The numbers below are calculated, not measured. They give band gaps for 11 crystals that contain scandium, from LDA (VWN) runs in FLEUR MaX-R8.1. The structures were relaxed first, with r2SCAN. These calculations used them as they were. The mean atomic mass follows from the formula alone. The calculations don't give it.

```
crystal     structure  mean atomic mass (u)  band gap (eV)
ScHf5           P-62m                   156            0.0
ScAs        rock salt                    60            0.0
Sc2Ga        P6_3/mmc                    53            0.0
Sc2AlIn3N6       Amm2                    45            1.2
Sc2Al        P6_3/mmc                    39            0.0
Sc3GaInN5        I4mm                    39            0.4
Sc5GaN6          C2/m                    32            0.2
Sc3AlGaN5        I4mm                    30            0.2
ScAlN2           C2/m                    25            0.6
NaScF4           R-3m                    24            6.1
ScAl3O6           R-3                    22            4.9
```

Crystals with a larger band gap mostly have a lower mean atomic mass. It's a tendency, not a rule. Sc2AlIn3N6 and Sc3AlGaN5 go against this. Sc2AlIn3N6 has the larger band gap of the two (1.2 eV against 0.2 eV), but its mean atomic mass is higher: 45 u against 30 u.

The band gaps here are from LDA (VWN), which usually puts them below measured values.